The table lists the maximum atomic spin moment and band gap of 7 crystals that contain selenium, as calculated with LDA in GPAW. The crystal structures had been relaxed with r2SCAN+rVV10 before these calculations. The mean atomic mass is derived from the formula of each crystal rather than calculated.

```json
[
  {"crystal": "V4Te7Se", "structure": "P3m1", "max. spin moment of an atom (μB)": 0.772, "band gap (eV)": 0.00, "mean atomic mass (u)": 98},
  {"crystal": "NiPSe3", "structure": "R-3", "max. spin moment of an atom (μB)": 0.883, "band gap (eV)": 0.23, "mean atomic mass (u)": 65},
  {"crystal": "CrSiSe3", "structure": "R-3", "max. spin moment of an atom (μB)": 2.792, "band gap (eV)": 0.57, "mean atomic mass (u)": 63},
  {"crystal": "Mn2P2Se3S3", "structure": "R3", "max. spin moment of an atom (μB)": 4.027, "band gap (eV)": 0.83, "mean atomic mass (u)": 50},
  {"crystal": "Re2Se4Cl5", "structure": "P1", "max. spin moment of an atom (μB)": 0.672, "band gap (eV)": 0.37, "mean atomic mass (u)": 79},
  {"crystal": "VSe2", "structure": "P6_3/mmc", "max. spin moment of an atom (μB)": 0.682, "band gap (eV)": 0.00, "mean atomic mass (u)": 70},
  {"crystal": "ReSnSe4", "structure": "P2/m", "max. spin moment of an atom (μB)": 0.565, "band gap (eV)": 0.00, "mean atomic mass (u)": 103}
]
```

Crystals with a higher mean atomic mass tend to have a smaller band gap. Re2Se4Cl5 and NiPSe3 go against this. Although the mean atomic mass of Re2Se4Cl5 (79 u) is higher than that of NiPSe3 (65 u), a larger band gap is obtained for Re2Se4Cl5: 0.37 eV against 0.23 eV.